## Calculated minimum direct gap and effective hole mass of crystals of four elements

GPAW 26.7.0 was used with MS2 to calculate the minimum direct gap and effective hole mass of the 12 crystals of four elements tabulated below. The crystal structures had been relaxed beforehand with PBE, not with the method used for these calculations.

```
crystal             minimum direct gap (eV)  hole mass (mₑ)
Li2TaNbO6 (R3)                        4.381           1.917
Li2TaNbO6 (C2)                        4.205           1.587
Mg3Zn2CdS6 (P3m1)                     2.299           0.672
MgZnCdS3 (P3m1)                       2.051           0.509
Mg3Zn2CdSe6 (P3m1)                    1.605           0.506
AlGa5As3P3 (Pm)                       1.459           0.207
Ba2TiPbO6 (Amm2)                      1.408           0.588
AlB2SbP2 (P3m1)                       1.390           0.306
KLi4Ag3S4 (P-43m)                     1.195           0.544
Al3BAs2P2 (Pmm2)                      1.165           0.332
Al3SbAsP (P3m1)                       1.147           0.285
RbGeIBr2 (P4/mmm)                     0.483           0.064
```

In most cases, the entries with a larger minimum direct gap are also those with a larger effective hole mass. AlGa5As3P3 and KLi4Ag3S4 go against this tendency. The minimum direct gap of AlGa5As3P3 is larger (1.459 eV compared with 1.195 eV), but its effective hole mass, at 0.207 mₑ, is smaller than the 0.544 mₑ of KLi4Ag3S4.